We start with 8 crystals of space group I4/mmm that contain silver. Their Fermi velocity, density of states near the Fermi level and volume per atom were calculated with LDA in VASP, and the table shows the results.

| crystal | mean Fermi velocity (×10⁵ m/s) | DOS within 0.2 eV of the Fermi level (states/eV per atom) | volume per atom (Å³) |
|---|---|---|---|
| Ag | 14.1 | 0.27 | 16.2 |
| CdAg3 | 14.0 | 0.26 | 16.7 |
| MgAg3 | 12.8 | 0.27 | 16.3 |
| AlAg2 | 12.1 | 0.21 | 15.5 |
| LiAg3 | 11.0 | 0.27 | 15.3 |
| CaAg3 | 7.8 | 0.42 | 18.6 |
| Hf2Ag | 4.9 | 0.42 | 19.3 |
| Zr2Ag | 4.1 | 0.66 | 20.0 |

If you sort the table by volume per atom, you will find that a larger volume per atom generally means a higher density of states near the Fermi level. Not every pair follows this pattern. Compare CdAg3 and Ag: CdAg3 has the larger volume per atom, 16.7 Å³ to 16.2 Å³, and still its density of states near the Fermi level, 0.26 states/eV per atom, is lower than the 0.27 states/eV per atom of Ag.